Point defects in crystals that contain vanadium: density of states near the Fermi level, distance to the site's neighbours and maximum atomic spin moment

Calculated values of density of states near the Fermi level, distance to the site's neighbours and maximum atomic spin moment are given below for 9 point defects in crystals that contain vanadium. All were obtained with PBE using GPAW.

| crystal | crystal structure | defect | DOS within 0.4 eV of the Fermi level (states/eV per atom) | mean distance to neighbours (Å) | max. spin moment of an atom (μB) |
|---|---|---|---|---|---|
| V3Ga | Pm-3n | 25% Hg | 1.3 | 2.797 | 0.00 |
| VWC2 | Pmm2 | 12.5% B | 0.7 | 2.206 | 0.13 |
| V3Al | Pm-3n | Ga-doped, cell of 32 atoms | 1.5 | 2.696 | 0.26 |
| VSe2 | – | 4.17% As, sheet | 0.6 | 2.521 | 0.66 |
| Sc3V3Tl2C2 | P-4m2 | 25% Au | 0.6 | 3.054 | 1.03 |
| VCo2Sn | Heusler | Pb-doped, cell of 32 atoms | 0.9 | 2.664 | 1.06 |
| VGe3 | Pm-3n | Al-doped, cell of 32 atoms | 0.6 | 2.938 | 1.49 |
| VB2 | P6/mmm | Fe-doped, cell of 24 atoms | 0.4 | 2.298 | 1.85 |
| ScVSi2S2 | P4mm | Cr-doped, cell of 24 atoms | 0.4 | 2.601 | 2.20 |

The density of states near the Fermi level is mostly lower where the maximum atomic spin moment is larger. Against this trend, the density of states near the Fermi level of Pb-doped VCo2Sn (0.9 states/eV per atom) is higher than that of VSe2 with 4.17% As (0.6 states/eV per atom), even though the maximum atomic spin moment of Pb-doped VCo2Sn (1.06 μB) is larger than that of VSe2 with 4.17% As (0.66 μB).